The following table gathers calculated values of the elastic constant C11 and mean nearest-neighbour distance for 9 crystals of space group I-4. All of them come from PET-MAD-S 1.6 calculations carried out in UPET.

| crystal | C11 (GPa) | mean nearest-neighbour distance (Å) |
|---|---|---|
| Al4GaSb5 | 80.0 | 2.673 |
| Al2HgTe4 | 44.8 | 2.667 |
| LiAl2AgTe4 | 50.5 | 2.666 |
| Cu2HgSnTe4 | 60.2 | 2.640 |
| Cu2GePbSe4 | 62.5 | 2.498 |
| Al4GaAs5 | 112.1 | 2.458 |
| ZnGeSn2P4 | 94.5 | 2.431 |
| Al4GaP5 | 133.5 | 2.368 |
| MgGePb2N4 | 183.9 | 2.029 |

As a rule, crystals with a larger mean nearest-neighbour distance tend to have a lower elastic constant C11, though the tendency is not strict. Compare Al4GaSb5 with LiAl2AgTe4. Although Al4GaSb5 has the larger mean nearest-neighbour distance (2.673 Å versus 2.666 Å), its elastic constant C11 of 80.0 GPa is higher than that of LiAl2AgTe4, which is 50.5 GPa. The 3 crystals that contain tellurium have a mean elastic constant C11 of 51.8 GPa, the others one of 111.1 GPa. In the series Al4GaP5 133.5 GPa, Al4GaAs5 112.1 GPa, Al4GaSb5 80.0 GPa, only one element changes, moving down a group of the periodic table, and the elastic constant C11 falls at every step.